The data set covers 8 crystals of space group Fm-3m. For each of them the table gives the maximum zone-centre phonon frequency without LO shift and lattice parameter a, calculated with rigid-ion Morse in LAMMPS.

| crystal | max. phonon at Γ, no LO shift (cm⁻¹) | a (Å) |
|---|---|---|
| Mg2ZrSnO6 | 1008.04 | 8.113 |
| BaCaSn2O6 | 874.07 | 8.148 |
| Ca2ZrSnO6 | 990.28 | 8.139 |
| Ca2SiGeO6 | 999.87 | 7.388 |
| Mg2ZrTiO6 | 1020.74 | 7.929 |
| Sr2TiGeO6 | 879.27 | 7.750 |
| Ba2TiSiO6 | 774.57 | 7.841 |
| BaCaZr2O6 | 977.08 | 8.324 |

The lattice parameter a is largest for BaCaZr2O6, at 8.324 Å, and smallest for Ca2SiGeO6, at 7.388 Å. Knowing the maximum zone-centre phonon frequency without LO shift of a crystal in this table tells little about its lattice parameter a. Averaged over the 4 crystals that contain zirconium, the lattice parameter a is 8.126 Å. For the rest it is 7.782 Å.